# Table: elastic constant C44, maximum zone-centre phonon frequency without LO shift, volume per atom and elastic constant C11 for crystals that contain nickel

The table below lists the elastic constant C44, maximum zone-centre phonon frequency without LO shift, volume per atom and elastic constant C11 of 11 crystals that contain nickel, all calculated with MACE-MPA-0 in MACE 0.3.16.

| crystal | structure | C44 (GPa) | max. phonon at Γ, no LO shift (cm⁻¹) | volume per atom (Å³) | C11 (GPa) |
|---|---|---|---|---|---|
| Y3ScNi4Sb4 | P-43m | 53 | 208.92 | 20.98 | 184.2 |
| In2Ni | I4/mcm | 28 | 190.30 | 18.89 | 136.5 |
| Nb2Ni | I4/mcm | 57 | 251.88 | 16.00 | 264.6 |
| CaLiNiP2 | I-4m2 | 60 | 460.10 | 15.30 | 167.6 |
| NiSiGe | half-Heusler | 32 | 252.23 | 14.83 | 185.4 |
| Ni4WMo3 | P-6m2 | 54 | 193.12 | 13.34 | 336.2 |
| CrFeNi3Pt3 | P-4m2 | 116 | 238.99 | 13.29 | 284.6 |
| MnFeNi3Pd3 | P4mm | 106 | 238.46 | 13.27 | 231.9 |
| Ni5Ru2Si2Ge2 | P3m1 | 24 | 366.04 | 12.89 | 274.5 |
| Ni7Si2Ge2 | P3m1 | 37 | 358.87 | 12.14 | 271.0 |
| Co3Ni | I4/mmm | 152 | 239.52 | 10.95 | 314.8 |

Where the elastic constant C11 is higher, the volume per atom is usually smaller. For Ni4WMo3 and Ni7Si2Ge2 the rule breaks down. The elastic constant C11 is 336.2 GPa for Ni4WMo3 and 271.0 GPa for Ni7Si2Ge2, while the volume per atom is 13.34 Å³ for Ni4WMo3 and 12.14 Å³ for Ni7Si2Ge2, so the volume per atom of Ni4WMo3 is larger.

Keep in mind that these calculations say nothing about whether every one of these crystals can actually be made. Some exist only on paper.